# Maximum gap near the Fermi level and maximum atomic spin moment for point defects in crystals that contain phosphorus

Below are the maximum gap near the Fermi level and maximum atomic spin moment of 7 point defects in crystals that contain phosphorus, each obtained from an LAK calculation in VASP 6.6.1. Geometries come from an earlier relaxation with PBE.

| crystal | crystal structure | defect | max. gap near the Fermi level (eV) | max. spin moment of an atom (μB) |
|---|---|---|---|---|
| Ga2In3As2P3 | R3m | In vacancy (next to 4 P), cell of 29 atoms | 0.343 | 0.33 |
| InTlP2S7 | C2 | 25% Ge | 1.243 | 0.33 |
| Al3B2P5 | Imm2 | S-doped, cell of 30 atoms | 0.915 | 0.30 |
| ZrP2O7 | Pa-3 | Cl-doped, cell of 40 atoms | 2.785 | 0.28 |
| Li3PO4 | Pmn2_1 | Si-doped, cell of 32 atoms | 6.270 | 0.22 |
| Al2AsP | P-4m2 | Al-on-As antisite, cell of 32 atoms | 0.513 | 0.19 |
| Al2Ga3InP6 | P3m1 | P vacancy (site 4 of 6), cell of 35 atoms | 0.252 | 0.14 |

Across these crystals, the maximum gap near the Fermi level does not follow the maximum atomic spin moment in any clear way. Si-doped Li3PO4 has the largest maximum gap near the Fermi level in the table (6.270 eV), and the P vacancy in Al2Ga3InP6 has the smallest maximum gap near the Fermi level (0.252 eV).